# Crystals that contain germanium: density of states near the Fermi level and volume per atom

For 6 crystals that contain germanium we computed the density of states near the Fermi level and volume per atom at the PBEsol+SOC level in VASP. The results are given in the following table. The mean atomic mass column is derived from the formula alone and is not part of the computed results.

| crystal | structure | DOS within 0.2 eV of the Fermi level (states/eV per atom) | mean atomic mass (u) | volume per atom (Å³) |
|---|---|---|---|---|
| Ge3Sn | P-4m2 | 0.058 | 84.1 | 25.95 |
| Ge3Sn | P3m1 | 0.092 | 84.1 | 25.93 |
| TaGe | zinc blende | 0.858 | 126.8 | 24.34 |
| Ge3Pb | P-4m2 | 0.123 | 106.3 | 27.39 |
| PtGe | NiAs type | 0.441 | 133.9 | 16.92 |
| GeSn | I-4m2 | 0.426 | 95.7 | 22.71 |

- The density of states near the Fermi level and the mean atomic mass mostly move together here. A crystal with a higher density of states near the Fermi level usually also has a higher mean atomic mass.
- One exception is TaGe compared with PtGe: TaGe has the higher density of states near the Fermi level of the two (0.858 states/eV per atom against 0.441 states/eV per atom), yet its mean atomic mass is lower (126.8 u against 133.9 u).
- The mean density of states near the Fermi level is 0.192 states/eV per atom for the group of 3 crystals that contain tin, against 0.474 states/eV per atom outside that group.